**Crystals of space group Pm that contain nitrogen and their maximum zone-centre phonon frequency without LO shift and minimum optical phonon frequency**

This table collects calculated maximum zone-centre phonon frequency without LO shift and minimum optical phonon frequency for 9 crystals of space group Pm that contain nitrogen, obtained with PET-OMat-S as implemented in UPET.

| crystal | max. phonon at Γ, no LO shift (cm⁻¹) | min. optical phonon at Γ (cm⁻¹) |
|---|---|---|
| Al3In2B3N8 | 1049.2 | -362 |
| Al4Ga3BN8 | 931.8 | -312 |
| Zr3SiGe2N8 | 904.8 | -194 |
| ZrSiGe3SnN8 | 887.0 | -42 |
| ZrSi4GeN8 | 1036.6 | 74 |
| HfTaN | 565.0 | 75 |
| GaIn2N3 | 600.9 | 79 |
| Al2Ga2SbN3 | 741.7 | 81 |
| Ta2NbCN2 | 709.5 | 143 |

Of all entries, Ta2NbCN2 has the highest minimum optical phonon frequency (143 cm⁻¹) and Al3In2B3N8 the lowest (-362 cm⁻¹). In general, a higher minimum optical phonon frequency goes with a lower maximum zone-centre phonon frequency without LO shift in this table, though not in every case. Compared with Zr3SiGe2N8, ZrSi4GeN8 has the higher minimum optical phonon frequency (74 cm⁻¹ against -194 cm⁻¹), but its maximum zone-centre phonon frequency without LO shift, 1036.6 cm⁻¹, is higher than the 904.8 cm⁻¹ of Zr3SiGe2N8. Likewise, the pair of Al2Ga2SbN3 and HfTaN does not follow the pattern, since Al2Ga2SbN3 has the higher minimum optical phonon frequency (81 cm⁻¹ against 75 cm⁻¹) while its maximum zone-centre phonon frequency without LO shift (741.7 cm⁻¹) is higher than that of HfTaN (565.0 cm⁻¹). Taking only the 3 crystals that contain aluminium, the mean minimum optical phonon frequency comes to -198 cm⁻¹. The remaining crystals give 22 cm⁻¹. By convention, the table gives imaginary frequencies with a minus sign. Any negative entry signals that the structure is not stable in its present form.